### Crystals of two elements: computed mean nearest-neighbour distance, maximum zone-centre phonon frequency without LO shift, minimum optical phonon frequency and formation energy

Listed below are the mean nearest-neighbour distance, maximum zone-centre phonon frequency without LO shift, minimum optical phonon frequency and formation energy of 8 crystals of two elements. The values were calculated with SIESTA 5.4.2 at the PBEsol level.

```json
[
  {"crystal": "NaBi3", "structure": "Cu3Au type", "mean nearest-neighbour distance (Å)": 3.48, "max. phonon at Γ, no LO shift (cm⁻¹)": 149, "min. optical phonon at Γ (cm⁻¹)": 40.72, "formation energy (eV/atom)": -0.17},
  {"crystal": "LiIn", "structure": "Fd-3m", "mean nearest-neighbour distance (Å)": 2.95, "max. phonon at Γ, no LO shift (cm⁻¹)": 289, "min. optical phonon at Γ (cm⁻¹)": 130.66, "formation energy (eV/atom)": -0.31},
  {"crystal": "In2Ag", "structure": "antifluorite", "mean nearest-neighbour distance (Å)": 2.85, "max. phonon at Γ, no LO shift (cm⁻¹)": 139, "min. optical phonon at Γ (cm⁻¹)": 112.22, "formation energy (eV/atom)": 0.01},
  {"crystal": "AuPt3", "structure": "Cu3Au type", "mean nearest-neighbour distance (Å)": 2.80, "max. phonon at Γ, no LO shift (cm⁻¹)": 193, "min. optical phonon at Γ (cm⁻¹)": 118.04, "formation energy (eV/atom)": 0.07},
  {"crystal": "In2Pd", "structure": "antifluorite", "mean nearest-neighbour distance (Å)": 2.77, "max. phonon at Γ, no LO shift (cm⁻¹)": 156, "min. optical phonon at Γ (cm⁻¹)": 133.98, "formation energy (eV/atom)": -0.39},
  {"crystal": "Al2Ru", "structure": "I4/mmm", "mean nearest-neighbour distance (Å)": 2.59, "max. phonon at Γ, no LO shift (cm⁻¹)": 455, "min. optical phonon at Γ (cm⁻¹)": 258.26, "formation energy (eV/atom)": -0.68},
  {"crystal": "Ge4Sn", "structure": "I-4m2", "mean nearest-neighbour distance (Å)": 2.54, "max. phonon at Γ, no LO shift (cm⁻¹)": 262, "min. optical phonon at Γ (cm⁻¹)": 45.32, "formation energy (eV/atom)": 0.03},
  {"crystal": "Al3Cu4", "structure": "I4/mmm", "mean nearest-neighbour distance (Å)": 2.52, "max. phonon at Γ, no LO shift (cm⁻¹)": 374, "min. optical phonon at Γ (cm⁻¹)": 121.47, "formation energy (eV/atom)": -0.19}
]
```

- The minimum optical phonon frequencies range from 40.72 cm⁻¹ for NaBi3 to 258.26 cm⁻¹ for Al2Ru.
- Crystals with a higher minimum optical phonon frequency tend to show a lower formation energy.
- One counterexample is found in AuPt3, whose minimum optical phonon frequency is higher than that of NaBi3 (118.04 cm⁻¹ against 40.72 cm⁻¹) while its formation energy is higher (0.07 eV/atom against -0.17 eV/atom).